The following table contains the volume per atom, density, minimum optical phonon frequency and Young's modulus of 11 crystals that contain silicon. These values were obtained by calculation with PET-OMat-S, run in UPET.

| crystal | structure | volume per atom (Å³) | density (g/cm³) | min. optical phonon at Γ (cm⁻¹) | Young's modulus (GPa) |
|---|---|---|---|---|---|
| PdRuSi | P-62m | 14.164 | 9.2 | 53.51 | 146 |
| CoPt2IrSi8 | R3m | 15.255 | 7.9 | 31.33 | 86 |
| Hf2Ti2VSi3 | Pm | 16.534 | 7.4 | 101.43 | 166 |
| ZrMoSi | Fmmm | 16.550 | 7.2 | 127.64 | 242 |
| Ni8Si5Ge3 | Cm | 12.693 | 6.8 | 95.48 | 153 |
| Co3PdSi4 | Pm | 12.571 | 6.5 | 131.64 | 212 |
| Cu2HgSiSe4 | I-4 | 23.340 | 6.0 | 39.81 | 59 |
| Zr4Si7Ge | C2 | 16.953 | 5.2 | 91.16 | 197 |
| Si4Pb | R3m | 24.035 | 4.4 | 30.76 | 87 |
| LiYAlSi2 | Imm2 | 19.187 | 3.1 | 101.10 | 78 |
| Si5C | I-4m2 | 16.654 | 2.5 | 136.55 | 167 |

Crystals with a higher minimum optical phonon frequency tended to have a higher Young's modulus as well. This tendency did not hold for LiYAlSi2 and PdRuSi. Although LiYAlSi2 had the higher minimum optical phonon frequency (101.10 cm⁻¹ against 53.51 cm⁻¹), its Young's modulus of 78 GPa was lower than the 146 GPa of PdRuSi. Another such case was found for Hf2Ti2VSi3 and Zr4Si7Ge. Of the two, Hf2Ti2VSi3 had the higher minimum optical phonon frequency, at 101.43 cm⁻¹ compared with 91.16 cm⁻¹ for Zr4Si7Ge, but its Young's modulus was lower, at 166 GPa against 197 GPa.